The table below collects the calculated density and band gap of 12 crystals of space group C2/m that contain oxygen, obtained with PBEsol in VASP.

<table>
<tr><th>crystal</th><th>density (g/cm³)</th><th>band gap (eV)</th></tr>
<tr><td>ZrHf4O10</td><td>10.1</td><td>3.602</td></tr>
<tr><td>Sr3Pt2O7</td><td>7.9</td><td>0.000</td></tr>
<tr><td>LiAg7O4</td><td>6.9</td><td>0.512</td></tr>
<tr><td>AlIn2FeO6</td><td>6.6</td><td>0.000</td></tr>
<tr><td>AgSbO2</td><td>6.5</td><td>1.627</td></tr>
<tr><td>In4GeO8</td><td>6.4</td><td>1.050</td></tr>
<tr><td>HfTi3O8</td><td>5.7</td><td>1.937</td></tr>
<tr><td>La4SiO8</td><td>5.7</td><td>2.698</td></tr>
<tr><td>LiInO</td><td>4.7</td><td>0.000</td></tr>
<tr><td>Na2MgGeO4</td><td>4.2</td><td>2.799</td></tr>
<tr><td>Mg2Si2GeO8</td><td>3.7</td><td>3.253</td></tr>
<tr><td>CaFeClO2</td><td>3.5</td><td>0.000</td></tr>
</table>

Across the table, the density is highest for ZrHf4O10 (10.1 g/cm³) and lowest for CaFeClO2 (3.5 g/cm³). Here the band gap and the density appear to vary independently of each other. Splitting the table, the 3 crystals that contain germanium average 4.8 g/cm³ in density, and the rest 6.4 g/cm³.